### Minimum direct gap, electron affinity and ionisation energy for a set of films that contain zinc

This table collects calculated minimum direct gap, electron affinity and ionisation energy for 12 films that contain zinc. The calculations were carried out in GPAW 26.7.0 with HSE06@PBE. All structures had first been relaxed with PBE, and these relaxed structures were then used for the calculations.

| crystal | crystal structure | film | minimum direct gap (eV) | electron affinity (eV) | ionisation energy (eV) |
|---|---|---|---|---|---|
| ZnWO4(010) | P2/c | 17.5 Å | 4.799 | 3.7 | 8.5 |
| MgZn3O4(010) | Cm | 6.6 Å | 3.484 | 3.9 | 7.4 |
| ZnCdSeS(11-20) | P3m1 | 4.1 Å | 3.435 | 3.4 | 6.8 |
| Zn2SeS(10-10) | P6_3mc | 3.4 Å | 3.344 | 3.2 | 6.5 |
| Mg2ZnCdO4(110) | P4mm | 4.4 Å | 3.237 | 3.5 | 6.3 |
| ZnSiO3(100) | C2/m | 11.8 Å | 3.078 | 4.7 | 7.7 |
| Zn2TeS(11-20) | R3m | 6.2 Å | 2.718 | 3.4 | 6.1 |
| ZnCdSe2(11-20) | P3m1 | 8.4 Å | 2.514 | 4.0 | 6.5 |
| Mg2ZnO3(010) | C2/m | 4.5 Å | 2.492 | 3.8 | 6.3 |
| ZnTe(10-10) | wurtzite | 15.1 Å | 2.290 | 3.4 | 5.7 |
| ZnCd2Te3(11-20) | P3m1 | 9.1 Å | 2.122 | 3.6 | 5.8 |
| Zn3Te2S(010) | Cm | 18.9 Å | 1.921 | 3.7 | 5.6 |

ZnWO4(010) comes out with the largest minimum direct gap in the table, 4.799 eV, whilst Zn3Te2S(010) has the smallest minimum direct gap, 1.921 eV. On the whole, crystals with a larger minimum direct gap also have a higher ionisation energy, although the pattern is not perfect. ZnCdSeS(11-20) goes against this. Its minimum direct gap is larger than that of ZnSiO3(100) (3.435 eV against 3.078 eV), yet its ionisation energy is lower (6.8 eV against 7.7 eV). The mean minimum direct gap is 2.263 eV for the 4 crystals that contain tellurium and 3.298 eV for all the others.